## Computed maximum zone-centre phonon frequency without LO shift, minimum optical phonon frequency and volume per atom of selected crystals that contain selenium

Calculations with r2SCAN+rVV10 in VASP provided the maximum zone-centre phonon frequency without LO shift, minimum optical phonon frequency and volume per atom of the 9 crystals that contain selenium in the table.

| crystal | structure | max. phonon at Γ, no LO shift (cm⁻¹) | min. optical phonon at Γ (cm⁻¹) | volume per atom (Å³) |
|---|---|---|---|---|
| CrSe2 | P6_3/mmc | 407 | 25.1 | 18.980 |
| NbW3Se8 | P-6m2 | 322 | 14.6 | 21.103 |
| PtTeSe | P3m1 | 194 | 132.2 | 22.703 |
| Hf2Se3S | P3m1 | 307 | 21.1 | 24.448 |
| Sn2SeS | Pmn2_1 | 263 | 37.0 | 25.966 |
| Ga4TeSe3 | P3m1 | 306 | 14.6 | 26.019 |
| SnSe | Cmcm | 171 | −63.1 | 26.367 |
| Sb2Se3 | R-3m | 211 | 50.8 | 27.165 |
| Pb2Bi2Se5 | P-3m1 | 174 | 24.4 | 28.954 |

Of the crystals in the table, Pb2Bi2Se5 has the largest volume per atom (28.954 Å³) and CrSe2 the smallest volume per atom (18.980 Å³). A larger volume per atom is mostly accompanied by a lower maximum zone-centre phonon frequency without LO shift in this table. One deviation concerns Ga4TeSe3 and PtTeSe: with 26.019 Å³ against 22.703 Å³, Ga4TeSe3 has the larger volume per atom, yet its maximum zone-centre phonon frequency without LO shift, 306 cm⁻¹, is higher than the 194 cm⁻¹ of PtTeSe. By convention, imaginary frequencies are given here as negative numbers. Where one occurs, the structure is not stable in the form considered.